For 7 films that contain fluorine, the electron affinity and surface energy were calculated in SIESTA 5.4.2 with PBEsol+D3, and the table collects the results.

```
crystal      crystal structure    film  electron affinity (eV)  surface energy (J/m²)
NaAsF6(001)              Fm-3m   8.1 Å                   4.950                  0.163
ZnF2(110)               rutile  13.6 Å                   4.771                  0.818
Sn2IF3(110)               Cmcm   4.1 Å                   2.792                  0.291
CaCdF4(100)               Pmmn   5.8 Å                   2.785                  0.907
MgF2(100)               rutile   4.7 Å                   2.751                  1.004
BaIF(100)               P4/nmm   4.6 Å                   1.382                  0.400
Li4NF(001)              I4_1/a   4.9 Å                   1.153                  1.150
```

- Li4NF(001) had the highest surface energy, 1.150 J/m², and NaAsF6(001) the lowest, 0.163 J/m².
- As a tendency, crystals with a higher surface energy showed a smaller electron affinity.
- One exception was CaCdF4(100): its surface energy was higher than that of BaIF(100) (0.907 J/m² against 0.400 J/m²), yet its electron affinity was larger (2.785 eV against 1.382 eV).